# Films that contain cobalt: calculated density of states near the Fermi level and work function

Using Quantum ESPRESSO at the PBEsol level, we calculated the density of states near the Fermi level and work function of 12 films that contain cobalt. The results are tabulated below.

```
crystal         crystal structure                     film  DOS within 0.2 eV of the Fermi level (states/eV per atom)  work function (eV)
MnCoSi(100)                  Pnma                    5.6 Å                                                      0.615               4.088
GaCoAgSb(100)              Pmn2_1                    4.7 Å                                                      1.129               4.180
SrCo2As2(101)              I4/mmm                   11.1 Å                                                      0.680               4.311
MnFe2Co2(001)                C2/m                    4.4 Å                                                      1.204               4.377
ZnCoTe2(10-10)              P-3m1                    3.6 Å                                                      1.183               4.381
CoNiSi(100)                  Pnma                    7.4 Å                                                      0.951               4.444
Hf3Co2Ge3(001)               Cmcm                    6.6 Å                                                      0.967               4.567
CoPdGe2(100)                 P2_1                    4.8 Å                                                      0.807               4.666
CoPdSiGe(001)                P2_1                   14.1 Å                                                      0.472               4.718
Co4SiGe(010)               P2_1/m                    5.6 Å                                                      1.196               4.910
FeCo(110)               CsCl type                    7.9 Å                                                      0.658               5.007
FeCo2(0001)                     –  12 Å, Co at the surface                                                      1.217               5.161
```

The work function does not appear to follow the density of states near the Fermi level in any consistent way here. Of the crystals listed, FeCo2(0001) has the highest density of states near the Fermi level (1.217 states/eV per atom) and CoPdSiGe(001) the lowest (0.472 states/eV per atom).